## Crystals of space group R-3m that contain oxygen: density and volume per atom

The table lists density and volume per atom for 9 crystals of space group R-3m that contain oxygen, calculated with SevenNet-l3i5+D3(BJ) in SevenNet 0.13.0.

```
crystal    density (g/cm³)  volume per atom (Å³)
Rb2Sn2O3              4.68                  23.2
RbNaI2O8              3.88                  17.5
RbLaO2                5.44                  19.6
KNaI2O8               3.64                  16.9
Hf2Ti3O10             7.42                   9.9
CsNaI2O8              4.01                  18.6
RbLuO2                7.56                  16.1
Tl2O                 10.17                  23.1
BaSr2P2O8             4.77                  13.4
```

Rb2Sn2O3 has the largest volume per atom in the table (23.2 Å³), Hf2Ti3O10 the smallest (9.9 Å³). No clear connection between volume per atom and density is apparent here. Density in g/cm³ is 1.6605 times the mean atomic mass in u divided by the volume per atom in Å³. Rb2Sn2O3 and Tl2O have nearly the same volume per atom (23.2 Å³ and 23.1 Å³) but clearly different densities (4.68 g/cm³ and 10.17 g/cm³). Down one group, with the other element fixed, the volume per atom increases step by step: KNaI2O8 16.9 Å³, RbNaI2O8 17.5 Å³, CsNaI2O8 18.6 Å³.